The table below lists the minimum optical phonon frequency, mean nearest-neighbour distance and maximum zone-centre phonon frequency without LO shift of 12 crystals of space group P2_1/m, calculated with PET-MAD-S 1.6 in UPET 0.3.1.

| crystal | min. optical phonon at Γ (cm⁻¹) | mean nearest-neighbour distance (Å) | max. phonon at Γ, no LO shift (cm⁻¹) |
|---|---|---|---|
| TiNi | 149.44 | 2.5123 | 256.40 |
| NbWSi4 | 144.82 | 2.6199 | 396.23 |
| HfVSi2 | 131.28 | 2.4784 | 456.40 |
| ZrTi3Si4 | 127.63 | 2.4985 | 450.95 |
| NbMoAs2 | 110.21 | 2.5443 | 275.69 |
| Ba2ZnAsN | 58.20 | 2.3500 | 556.94 |
| Ti3PtSi4 | 45.05 | 2.4750 | 433.45 |
| In2CuSn | 36.05 | 2.7479 | 181.54 |
| LaAsSe3 | 22.47 | 2.5253 | 259.87 |
| Zr2N2O | -29.14 | 2.0811 | 681.85 |
| Al6Se7 | -79.42 | 2.5206 | 414.57 |
| Si2GeP4 | -106.97 | 2.2463 | 530.84 |

On the whole, the maximum zone-centre phonon frequency without LO shift is lower where the mean nearest-neighbour distance is larger. Compared with TiNi, NbWSi4 has the larger mean nearest-neighbour distance (2.6199 Å against 2.5123 Å) and nevertheless the higher maximum zone-centre phonon frequency without LO shift (396.23 cm⁻¹ against 256.40 cm⁻¹), contrary to the tendency. Among these crystals, the mean nearest-neighbour distance is largest for In2CuSn (2.7479 Å) and smallest for Zr2N2O (2.0811 Å).

The negative entries in the table below are to be read as imaginary frequencies, which show that the structure, as given, is not dynamically stable.